## Band gaps for a set of crystals of space group P-3m1

SIESTA 5.4.2 calculations with AM05 gave the band gaps of the 9 crystals of space group P-3m1 in the table. Relaxation of the structures had been done earlier, with r2SCAN. Mean atomic masses come from the chemical formulas, not from the calculations.

| crystal | mean atomic mass (u) | band gap (eV) |
|---|---|---|
| TaMoN2 | 76.23 | 0.00 |
| TaNbN2 | 75.47 | 0.00 |
| Nb6CN2 | 66.38 | 0.00 |
| BaHfSb2O8 | 57.28 | 2.59 |
| AlBiO3 | 56.79 | 1.44 |
| BaHfAs2O8 | 49.47 | 3.82 |
| Nb2CrCN2 | 46.31 | 0.00 |
| BaHfP2O8 | 42.15 | 4.36 |
| BaHfN2O8 | 39.32 | 3.02 |

Down the group, the band gap shows no steady trend: BaHfN2O8 3.02 eV, BaHfP2O8 4.36 eV, BaHfAs2O8 3.82 eV, BaHfSb2O8 2.59 eV. On the whole, the mean atomic mass is lower for crystals whose band gap is larger. Not every pair fits. Although the band gap of BaHfSb2O8 is larger than that of Nb2CrCN2 (2.59 eV, 0.00 eV), its mean atomic mass, 57.28 u, is higher than the 46.31 u of Nb2CrCN2. Mean band gap: 3.45 eV for the 4 crystals that contain hafnium, 0.29 eV for the remaining ones.